### Densities of states near the Fermi level for crystals that contain sulfur

The densities of states near the Fermi level below were calculated for 7 crystals that contain sulfur with PBE, using VASP 6.6.1. The geometries come from an earlier relaxation with PBEsol. Mean atomic mass comes from the formula, not from the calculations.

| crystal | structure | mean atomic mass (u) | DOS within 0.2 eV of the Fermi level (states/eV per atom) |
|---|---|---|---|
| AlGaS3 | Imma | 38.6 | 0.108 |
| ScPb2SbS6 | Fm-3m | 77.3 | 0.324 |
| ReMoS6 | P4/m | 59.3 | 0.358 |
| CrReS6 | P4/m | 53.8 | 0.449 |
| Hg2TeS | R-3m | 140.2 | 0.517 |
| CuWPb2S6 | I4/m | 85.4 | 0.569 |
| BaNiTeS | Pmm2 | 88.9 | 0.586 |

The density of states near the Fermi level is highest for BaNiTeS, at 0.586 states/eV per atom, and lowest for AlGaS3, at 0.108 states/eV per atom. By and large, the crystals with the higher mean atomic mass are also those with the higher density of states near the Fermi level. ScPb2SbS6 and CrReS6 break the pattern. The mean atomic mass of ScPb2SbS6 is higher (77.3 u against 53.8 u), but its density of states near the Fermi level is lower (0.324 states/eV per atom against 0.449 states/eV per atom).